Below, the gap between filled and empty levels, distance to the site's neighbours and change in volume per atom are listed for 11 point defects in crystals that contain niobium. These values were obtained from calculations with r2SCAN+D3(BJ) in the unnamed plane-wave code.

```
crystal,crystal structure,defect,gap between filled and empty levels (eV),mean distance to neighbours (Å),change in volume (%)
NbS3,P-1,25% Zr,0.000,2.62,2.0
TaNbP2,Imm2,"Si-doped, cell of 36 atoms",0.000,2.56,0.3
NbGaO4,C2/m,"Se-doped, cell of 36 atoms",2.293,2.36,3.7
LiNbO3,R3c,25% Cu,1.392,2.36,1.6
ScNbO4,P2/c,"Ca-doped, cell of 24 atoms",0.000,2.29,3.0
K3Ta2NbO9,P4/mmm,"F-doped, cell of 60 atoms",0.000,2.18,0.5
Mg3Nb6O11,P-3m1,"Zr-doped, cell of 40 atoms",0.000,2.15,0.7
HfNb3O6,R-3,"Zr-doped, cell of 40 atoms",1.243,2.10,0.2
NbI2O,C2,12.5% Ta,1.030,1.94,-0.2
LaYNb2O8,C2,"Ti-doped, cell of 24 atoms",0.028,1.86,-0.8
Ba3Nb2O8,R-3m,"Ta-doped, cell of 26 atoms",5.296,1.85,0.1
```

- Of all crystals listed, Se-doped NbGaO4 has the largest change in volume per atom, at 3.7 %, and Ti-doped LaYNb2O8 the smallest, at -0.8 %.
- Where the distance to the site's neighbours is larger, the change in volume per atom is mostly larger too.
- This does not hold for Si-doped TaNbP2 and Ca-doped ScNbO4. The distance to the site's neighbours of Si-doped TaNbP2 is larger (2.56 Å against 2.29 Å), but its change in volume per atom is smaller, at 0.3 % against 3.0 %.